Computed transverse speed of sound and refractive index across crystals of four elements

For 7 crystals of four elements, the table gives the transverse speed of sound and refractive index. These are calculated values, obtained with PBE in the unnamed plane-wave code.

| crystal | transverse speed of sound (km/s) | long-wavelength refractive index |
|---|---|---|
| YSc3InN5 (R3m) | 4.65 | 3.219 |
| Al2GaB3P6 (Cm) | 5.00 | 3.154 |
| BaSrTi2O6 (Fm-3m) | 4.43 | 2.550 |
| Zr2AsP3S12 (Pm) | 2.03 | 2.520 |
| ScAl3In2N6 (Cm) | 3.86 | 2.446 |
| Cs4TiGeCl12 (R-3m) | 1.20 | 1.684 |
| CsTlSnF6 (P3m1) | 1.08 | 1.517 |

Of all entries, Al2GaB3P6 has the highest transverse speed of sound (5.00 km/s) and CsTlSnF6 has the lowest transverse speed of sound (1.08 km/s). Looking down the table, you will see that a higher refractive index mostly comes with a higher transverse speed of sound, although not in every case. There are exceptions, Al2GaB3P6 among them. Its transverse speed of sound (5.00 km/s) is higher than that of YSc3InN5 (4.65 km/s), while its refractive index (3.154) is lower than that of YSc3InN5 (3.219).